Distance to the site's neighbours and maximum gap near the Fermi level of point defects in crystals that contain oxygen

Listed below are 9 point defects in crystals that contain oxygen. Their distance to the site's neighbours and maximum gap near the Fermi level were calculated in the unnamed code with PBE.

| crystal | crystal structure | defect | mean distance to neighbours (Å) | max. gap near the Fermi level (eV) |
|---|---|---|---|---|
| HfSnO4 | I4_1/amd | Sb-doped, cell of 24 atoms | 2.31 | 0.66 |
| HfO2 | P2_1/c | 12.5% Y | 2.29 | 4.23 |
| Ti4Bi2O11 | C2/m | Sn-doped, cell of 34 atoms | 2.27 | 0.81 |
| Rh2O3 | R-3c | 16.7% P | 2.19 | 0.30 |
| ZrHfSi2O8 | I-4m2 | Ta-doped, cell of 48 atoms | 2.18 | 4.01 |
| ZrO2 | P2_1/c | Nb-doped, cell of 24 atoms | 2.14 | 3.02 |
| Ga2O3 | C2/m | F-doped, cell of 30 atoms | 2.10 | 1.68 |
| TiZnO3 | Pna2_1 | Al-doped, cell of 40 atoms | 1.95 | 2.77 |
| Al2GaInO6 | R3 | 25% Si | 1.85 | 2.41 |

Maximum gap near the Fermi level and distance to the site's neighbours show no clear relation in this table. Maximum gap near the Fermi level is largest for HfO2 with 12.5% Y (4.23 eV) and smallest for Rh2O3 with 16.7% P (0.30 eV).